Here are distance to the site's neighbours, density of states near the Fermi level and substitution energy for 20 lanthanum-doped crystals. None of these are measured. They were calculated with r2SCAN in the unnamed plane-wave code.

| crystal | crystal structure | defect | mean distance to neighbours (Å) | DOS within 0.4 eV of the Fermi level (states/eV per atom) | substitution energy (eV) |
|---|---|---|---|---|---|
| NaCu2 | cubic Laves | La-doped, cell of 24 atoms | 3.07 | 0.34 | -0.7 |
| AcN | wurtzite | La-doped, cell of 36 atoms | 2.46 | 0.04 | -0.4 |
| KHg2 | Imma | La-doped, cell of 24 atoms | 3.76 | 0.56 | -0.1 |
| HfB2 | P6/mmm | La-doped, cell of 54 atoms | 2.61 | 0.07 | 4.7 |
| ThPt2 | cubic Laves | La-doped, cell of 24 atoms | 3.27 | 0.68 | -0.2 |
| ThSbTe | P4/nmm | La-doped, cell of 24 atoms | 3.34 | 0.38 | -1.2 |
| Ac2ZnPb | Heusler | La-doped, cell of 32 atoms | 3.46 | 0.84 | -0.1 |
| YB2C2 | P4/mbm | La-doped, cell of 40 atoms | 2.78 | 0.17 | 0.4 |
| Sr2TiRuO6 | P4/mmm | La-doped, cell of 40 atoms | 2.72 | 0.34 | -1.9 |
| YB4 | P4/mbm | La-doped, cell of 40 atoms | 2.85 | 0.11 | 0.4 |
| TaWS4 | – | La-doped, sheet, cell of 36 atoms | 2.79 | 0.30 | 1.2 |
| TaIrO4 | Pmn2_1 | La-doped, cell of 24 atoms | 2.36 | 0.25 | -1.7 |
| Th5Bi3 | P6_3/mcm | La-doped, cell of 32 atoms | 3.35 | 1.12 | -0.5 |
| ThOs2B2 | Fddd | La-doped, cell of 30 atoms | 3.04 | 0.30 | 0.2 |
| CeCo2Si2 | I4/mmm | La-doped, cell of 25 atoms | 3.12 | 1.00 | 0.3 |
| Ba2Nb5O9 | P4/mmm | La-doped, cell of 32 atoms | 2.86 | 0.23 | 0.4 |
| YC2 | I4/mmm | La-doped, cell of 24 atoms | 2.73 | 0.26 | 0.4 |
| AcBa3 | P6_3/mmc | La-doped, cell of 24 atoms | 4.19 | 1.69 | 0.2 |
| ThWB4 | Cmmm | La-doped, cell of 24 atoms | 2.93 | 0.27 | 0.4 |
| Lu8Te | P-62m | La-doped, cell of 27 atoms | 3.55 | 0.94 | 0.3 |

La-doped AcBa3 has the highest density of states near the Fermi level, at 1.69 states/eV per atom. La-doped AcN has the lowest, at 0.04 states/eV per atom. Distance to the site's neighbours and density of states near the Fermi level tend to go together. Where the distance to the site's neighbours is larger, the density of states near the Fermi level is usually higher too. Compare La-doped Ba2Nb5O9 with La-doped Sr2TiRuO6. La-doped Ba2Nb5O9 has the larger distance to the site's neighbours: 2.86 Å against 2.72 Å. Its density of states near the Fermi level is lower, though: 0.23 states/eV per atom against 0.34 states/eV per atom. Compare La-doped ThSbTe and La-doped Th5Bi3. The distance to the site's neighbours is almost equal (3.34 Å, 3.35 Å). The density of states near the Fermi level is not (0.38 states/eV per atom, 1.12 states/eV per atom). 3 crystals here contain actinium. Their mean density of states near the Fermi level is 0.86 states/eV per atom. For the others, it is 0.43 states/eV per atom. Defect energies are given for neutral defects, with atoms taken from or added to the pure elements.